Calculated basal-plane Drude plasma energy, Fermi velocity and basal-plane product of resistivity and mean free path of crystals of space group I4/mmm

The following table contains the basal-plane Drude plasma energy, Fermi velocity and basal-plane product of resistivity and mean free path of 17 crystals of space group I4/mmm. These values were obtained by calculation with PBE, run in VASP.

```
crystal	basal-plane Drude plasma energy (eV)	mean Fermi velocity (×10⁵ m/s)	basal-plane product of resistivity and mean free path (×10⁻¹⁶ Ω m²)
Re2W	8.8	6.31	4.725
Ni2PdPt	6.1	2.55	5.707
FeCo2	6.5	3.75	5.895
TiMo2	6.8	4.71	6.219
Co2PdPt	6.2	2.99	6.734
Ag2Pt	7.5	8.08	7.929
FeNi3	5.4	2.37	8.403
Zr2Zn	4.5	3.16	9.333
VPd3	4.3	2.85	9.487
Ti2Zn	3.9	2.69	9.730
VNi3	3.8	2.63	11.957
Hf2Pd	4.6	4.47	12.384
ScCu2	4.7	4.96	13.150
LuAg2	5.0	6.58	15.864
YAu2	4.6	6.32	17.565
CsO2	1.3	0.84	24.785
NbGa3	2.0	3.30	57.657
```

No crystal in the table exceeded Re2W in basal-plane Drude plasma energy (8.8 eV), and none fell below CsO2 (1.3 eV). The basal-plane Drude plasma energy and the basal-plane product of resistivity and mean free path generally moved in opposite directions: a higher basal-plane Drude plasma energy mostly went with a smaller basal-plane product of resistivity and mean free path.

One exception was LuAg2, whose basal-plane Drude plasma energy of 5.0 eV was higher than the 4.3 eV of VPd3, while its basal-plane product of resistivity and mean free path, 15.864 ×10⁻¹⁶ Ω m², was larger than that of VPd3, 9.487 ×10⁻¹⁶ Ω m². The 3 crystals that contain platinum had a mean basal-plane Drude plasma energy of 6.6 eV, compared with 4.7 eV for the others.